### Summary of calculated band gaps in crystals that contain boron

We calculated the band gaps of 6 crystals that contain boron with optB88-vdW, using CP2K, and collect the results here. The crystal structures were relaxed beforehand with PBE+D3(BJ). Unlike the other columns, the mean atomic mass is taken from the formula rather than calculated.

| crystal | mean atomic mass (u) | band gap (eV) |
|---|---|---|
| AlBN2 (P3m1) | 16.45 | 1.6 |
| Al3B5Sb8 (P3m1) | 69.32 | 0.0 |
| AlBAs2 (P3m1) | 46.91 | 0.0 |
| AlGa2B3N6 (Amm2) | 23.57 | 2.3 |
| AlBP2 (P3m1) | 24.93 | 0.0 |
| ScB5N6 (R32) | 15.25 | 2.4 |

Taking only the 3 crystals that contain nitrogen, the mean band gap is 2.1 eV. The remaining crystals average 0.0 eV. On the whole, a higher mean atomic mass goes with a smaller band gap, but not in every case. The trend does not hold for AlGa2B3N6 and AlBN2. With 23.57 u against 16.45 u, AlGa2B3N6 has the higher mean atomic mass, and still its band gap, at 2.3 eV, is larger than that of AlBN2, at 1.6 eV.